On the basal-plane product of resistivity and mean free path, density, c-axis Drude plasma energy and mean nearest-neighbour distance of crystals that contain gold

Set out below are the basal-plane product of resistivity and mean free path, density, c-axis Drude plasma energy and mean nearest-neighbour distance of 11 crystals that contain gold. Every value was calculated with the unnamed plane-wave code, using r2SCAN.

```
crystal,basal-plane product of resistivity and mean free path (×10⁻¹⁶ Ω m²),density (g/cm³),c-axis Drude plasma energy (eV),mean nearest-neighbour distance (Å)
Na2Au (I4/mcm),24.7,5.4,8.20,2.9617
BaAuSi2Ge (I4mm),14.4,7.2,2.16,2.7204
Y3Zn2Au (P4/mmm),14.1,7.2,3.32,3.0773
Al2CuAu (P3m1),11.3,8.6,6.58,2.6071
NiAuSn4 (P4/mmm),11.0,8.9,6.51,2.7626
CuAuPdSn2 (P3m1),11.6,10.5,4.72,2.6477
In2Ni2Au (P3m1),8.5,10.7,4.19,2.5733
InAgAu2Sb (P3m1),11.8,10.9,5.60,2.8144
AgAuPd2Sn (P3m1),10.0,11.2,5.31,2.6926
TaAu3 (P4/mmm),7.7,18.4,5.18,2.8761
AuPt (P4/nmm),7.5,19.9,4.80,2.8013
```

A larger basal-plane product of resistivity and mean free path tends to go with a lower density in this table. Compare InAgAu2Sb with NiAuSn4: the basal-plane product of resistivity and mean free path is larger for InAgAu2Sb (11.8 ×10⁻¹⁶ Ω m², against 11.0 ×10⁻¹⁶ Ω m²), whereas the density is higher (10.9 g/cm³, against 8.9 g/cm³).